In the table that follows, each of 7 crystals that contain platinum is listed with its Fermi velocity, degree of spin polarisation near the Fermi level, net spin moment per atom and mean nearest-neighbour distance, as calculated in VASP 6.6.1 with LDA.

| crystal | mean Fermi velocity (×10⁵ m/s) | degree of spin polarisation (%) | net moment per atom (μB) | mean nearest-neighbour distance (Å) |
|---|---|---|---|---|
| Fe3Pt (R-3m) | 3.529 | 33.5 | 2.05 | 2.4996 |
| Ni3Pt (Pmmm) | 2.217 | 59.6 | 0.53 | 2.4432 |
| Fe2PdPt (Pmmm) | 4.112 | 30.1 | 1.54 | 2.6256 |
| MnGaAgPt (F-43m) | 5.545 | 27.1 | 0.91 | 2.6529 |
| MnAgPtSn (F-43m) | 6.259 | 1.7 | 0.96 | 2.7551 |
| Ni3Pt (Cu3Au type) | 2.407 | 46.9 | 0.46 | 2.5220 |
| CoPt (R-3m) | 3.922 | 58.5 | 1.02 | 2.5997 |

The Fermi velocity is highest for MnAgPtSn, at 6.259 ×10⁵ m/s, and lowest for Ni3Pt (Pmmm), at 2.217 ×10⁵ m/s. If we order the crystals by mean nearest-neighbour distance, the Fermi velocity mostly increases along the list, so a larger mean nearest-neighbour distance tends to come with a higher Fermi velocity. A case that runs against it is Ni3Pt (Cu3Au type), whose mean nearest-neighbour distance of 2.5220 Å exceeds the 2.4996 Å of Fe3Pt, while its Fermi velocity of 2.407 ×10⁵ m/s is lower than the value for Fe3Pt, 3.529 ×10⁵ m/s.